Maximum gap near the Fermi level, maximum shift of a host atom, defect formation energy and outward shift of the neighbours across point defects in crystals that contain antimony

The table below lists maximum gap near the Fermi level, maximum shift of a host atom, defect formation energy and outward shift of the neighbours for 8 point defects in crystals that contain antimony. All values are calculated, using r2SCAN in VASP 6.6.1.

| crystal | crystal structure | defect | max. gap near the Fermi level (eV) | max. shift of a host atom (Å) | defect formation energy (eV) | mean outward shift of neighbours (Å) |
|---|---|---|---|---|---|---|
| Al12Sb2AsP9 | Cm | P-on-Al antisite (site 8 of 8), cell of 24 atoms | 0.2 | 0.14 | 3.41 | 0.047 |
| AlGa2InSb4 | Cm | Al-on-Ga antisite (site 1 of 2), cell of 32 atoms | 0.3 | 0.02 | −0.07 | 0.011 |
| AlGaIn2Sb4 | P-4m2 | Ga-on-In antisite, cell of 32 atoms | 0.4 | 0.13 | 0.06 | −0.126 |
| AlInSbAs | R3m | Sb-on-Al antisite, cell of 28 atoms | 0.4 | 0.31 | 2.35 | 0.276 |
| TaFeSb | half-Heusler | Sb-on-Fe antisite, cell of 24 atoms | 0.5 | 0.24 | 8.73 | 0.207 |
| Al2In4SbAs5 | Cm | Sb-on-As antisite (site 4 of 5), cell of 36 atoms | 0.6 | 0.16 | 0.65 | 0.133 |
| AlGaInSb2P | C222_1 | Sb-on-P antisite, cell of 24 atoms | 0.6 | 0.21 | 0.52 | 0.189 |
| Al3InSb2AsP | Pmm2 | Al-on-In antisite, cell of 32 atoms | 0.9 | 0.14 | −0.34 | −0.137 |

For defect formation energy, the Sb-on-Fe antisite in TaFeSb is at the top with 8.73 eV. The Al-on-In antisite in Al3InSb2AsP is at the bottom with −0.34 eV. There is a rough trend. A larger outward shift of the neighbours mostly comes with a higher defect formation energy. The P-on-Al antisite in Al12Sb2AsP9 and the Sb-on-P antisite in AlGaInSb2P are a counterexample. With 0.189 Å against 0.047 Å, the Sb-on-P antisite in AlGaInSb2P has the larger outward shift of the neighbours. But its defect formation energy is lower: 0.52 eV, against 3.41 eV for the P-on-Al antisite in Al12Sb2AsP9. Of these crystals, 3 contain gallium. Their mean defect formation energy is 0.17 eV, against 2.96 eV for the rest. These are neutral defects. Their energies count atoms as exchanged with the pure elements.